The table lists the maximum atomic spin moment, maximum gap near the Fermi level and defect formation energy of 8 caesium vacancies, calculated with PBEsol in the unnamed code.

```
crystal	crystal structure	defect	max. spin moment of an atom (μB)	max. gap near the Fermi level (eV)	defect formation energy (eV)
Cs2LiGaF6	P-3m1	Cs vacancy, cell of 29 atoms	0.1	6.556	6.966
Cs5RbCl6	P-3m1	Cs vacancy (site 1 of 3), cell of 35 atoms	0.1	4.944	5.299
Cs3Rb3IBr2Cl3	Cmm2	Cs vacancy (next to 2 Br, 4 Cl, 4 Cs, 2 I and 2 Rb), cell of 35 atoms	0.2	4.185	3.978
CsNbWO6	Imma	Cs vacancy, cell of 35 atoms	0.1	2.891	5.295
Cs3NbO8	I-42m	Cs vacancy (8-fold site), cell of 47 atoms	0.1	2.773	3.651
CsLaS2	R-3m	Cs vacancy, +2% biaxial strain in the (0001) plane, cell of 27 atoms	0.1	2.573	3.512
Cs4Au6S5	P31m	Cs vacancy (13-fold site), cell of 29 atoms	0.1	2.239	3.344
Cs2AlAgCl6	Fm-3m	Cs vacancy, cell of 39 atoms	0.1	2.083	5.138
```

Crystals with a higher defect formation energy tend to have a larger maximum gap near the Fermi level as well, though not without exceptions. The tendency does not hold for the Cs vacancy in Cs2AlAgCl6 compared with the Cs vacancy in Cs3NbO8. With defect formation energy values of 5.138 eV and 3.651 eV, their maximum gaps near the Fermi level are 2.083 eV and 2.773 eV, so the maximum gap near the Fermi level of the Cs vacancy in Cs2AlAgCl6 is smaller. The defects considered are neutral, and the energies refer to atoms exchanged with the pure elements.